# Calculated reflectance at 589 nm, minimum direct gap and volume per atom of crystals that contain magnesium

This data set lists the reflectance at 589 nm, minimum direct gap and volume per atom of 18 crystals that contain magnesium. All values were calculated with r2SCAN in VASP 6.6.1.

| crystal | reflectance at 589 nm (%) | minimum direct gap (eV) | volume per atom (Å³) |
|---|---|---|---|
| MgSe (zinc blende) | 14 | 3.34 | 26.184 |
| Mg2SiSnAs4 (I-4) | 36 | 1.55 | 25.449 |
| Mg3ZnSe4 (P-43m) | 16 | 2.81 | 25.315 |
| Mg5HgSe2S4 (P3m1) | 15 | 1.65 | 24.320 |
| Mg3ZnS4 (P-43m) | 14 | 3.59 | 21.802 |
| MgSe (rock salt) | 19 | 3.45 | 20.388 |
| Mg2AsP7 (P1) | 32 | 0.83 | 20.093 |
| MgGe2SeS2 (I4/mmm) | 50 | 0.68 | 19.936 |
| CaMg2SbN (P4/mmm) | 32 | 0.46 | 18.598 |
| CaMg2PN (P4/mmm) | 29 | 0.64 | 16.540 |
| Mg2C3 (Pnnm) | 21 | 2.98 | 12.475 |
| MgZnGa2In2O8 (Pm) | 11 | 2.22 | 11.691 |
| Mg5ZnO6 (P-6m2) | 7 | 3.48 | 11.009 |
| Mg2PN3 (Cmc2_1) | 12 | 5.06 | 10.718 |
| Mg4ZnSnO6 (P-3m1) | 9 | 1.02 | 10.318 |
| MgO (rock salt) | 7 | 5.73 | 9.229 |
| MgSiO3 (R-3) | 7 | 7.22 | 8.743 |
| MgSiO3 (Cmcm) | 8 | 6.02 | 8.104 |

On the whole, minimum direct gap and reflectance at 589 nm move in opposite directions: where the minimum direct gap is larger, the reflectance at 589 nm tends to be lower. One counter-example is MgSe (rock salt), whose minimum direct gap of 3.45 eV is larger than the 1.02 eV of Mg4ZnSnO6. Even so, its reflectance at 589 nm is higher, at 19 % compared with 9 %. Taking only the 6 crystals that contain oxygen, the mean reflectance at 589 nm comes to 8 %. The other crystals give a mean of 24 %.